### Yttrium-doped crystals: calculated distance to the site's neighbours, density of states near the Fermi level and change in volume per atom

Calculations with r2SCAN in VASP give the distance to the site's neighbours, density of states near the Fermi level and change in volume per atom listed below for 12 yttrium-doped crystals.

| crystal | crystal structure | defect | mean distance to neighbours (Å) | DOS within 0.4 eV of the Fermi level (states/eV per atom) | change in volume (%) |
|---|---|---|---|---|---|
| LiHg | CsCl type | Y-doped, cell of 32 atoms | 3.0429 | 0.335 | 4.02 |
| Au | fcc | Y-doped, cell of 27 atoms | 2.9497 | 0.315 | 1.88 |
| NbSiC2 | P3m1 | Y-doped, cell of 36 atoms | 2.3621 | 0.279 | 1.71 |
| NbW2 | cubic Laves | Y-doped, cell of 24 atoms | 3.1762 | 0.740 | 1.60 |
| LiSc2Pt | Heusler | Y-doped, cell of 32 atoms | 2.9327 | 0.591 | 1.42 |
| HfN | rock salt | Y-doped, cell of 32 atoms | 2.3312 | 0.283 | 1.34 |
| ZrMo2 | cubic Laves | Y-doped, cell of 24 atoms | 3.2133 | 0.613 | 0.88 |
| LaPd2Sb2 | P4/nmm | Y-doped, cell of 30 atoms | 3.5598 | 0.382 | −0.56 |
| SrPt2 | cubic Laves | Y-doped, cell of 24 atoms | 3.2346 | 0.550 | −0.76 |
| LaCeO2 | R-3m | Y-doped, cell of 28 atoms | 2.3776 | 1.083 | −1.42 |
| SrAl4 | I4/mmm | Y-doped, cell of 25 atoms | 3.4442 | 0.320 | −2.18 |
| SrCu4As2 | R-3m | Y-doped, cell of 28 atoms | 3.2409 | 0.200 | −2.48 |

Knowing the distance to the site's neighbours of a crystal in this table gives no clear indication of its density of states near the Fermi level. Of all crystals listed, Y-doped LaCeO2 has the highest density of states near the Fermi level (1.083 states/eV per atom), while Y-doped SrCu4As2 has the lowest (0.200 states/eV per atom).